### Table of formation energy, density and volume per atom for crystals of space group P3m1

Values of formation energy, density and volume per atom for 13 crystals of space group P3m1 are given below. They were computed with CP2K 2026.2 using LDA. The mean atomic mass is not a calculated result. It follows from the chemical formula. LDA usually gives volumes slightly smaller than measured, and therefore densities slightly too high. Some of these crystals exist only on paper. Calculations of this kind cannot show which of them can be made.

```
crystal	mean atomic mass (u)	formation energy (eV/atom)	density (g/cm³)	volume per atom (Å³)
In2B4Sb5N	74.6	0.487	6.38	19.4
SiSnC2	42.7	0.448	5.62	12.6
Si5Pb	57.9	0.195	4.38	21.9
Si4Ge7Sn	61.6	0.068	4.68	21.9
VGe2SbTe5	106.2	-0.089	6.65	26.5
Sb6Te5Se	120.6	-0.124	6.64	30.2
Bi5SbTe6	161.0	-0.159	8.15	32.8
Ge2Sn2TeSe3S4	73.0	-0.248	5.53	21.9
SbTeI	125.4	-0.423	6.04	34.5
Al3As2N	40.8	-0.530	3.79	17.9
Cd2SeS	84.0	-0.592	5.37	26.0
Al2In2SbN3	55.9	-0.676	5.80	16.0
MgZnSeS	50.2	-1.010	3.78	22.1
```

- Density ranges from 3.78 g/cm³ for MgZnSeS to 8.15 g/cm³ for Bi5SbTe6.
- Mean atomic mass and density tend to rise together across the table.
- Si5Pb departs from the tendency relative to SiSnC2: mean atomic mass 57.9 u against 42.7 u, density 4.38 g/cm³ against 5.62 g/cm³. Its density is thus lower although its mean atomic mass is higher.
- Si5Pb is less dense than SiSnC2 even though its atoms are heavier. The reason is that they take up more room: 21.9 Å³ per atom against 12.6 Å³.
- Mean density: 6.61 g/cm³ for the 6 crystals that contain antimony, 4.74 g/cm³ for the rest.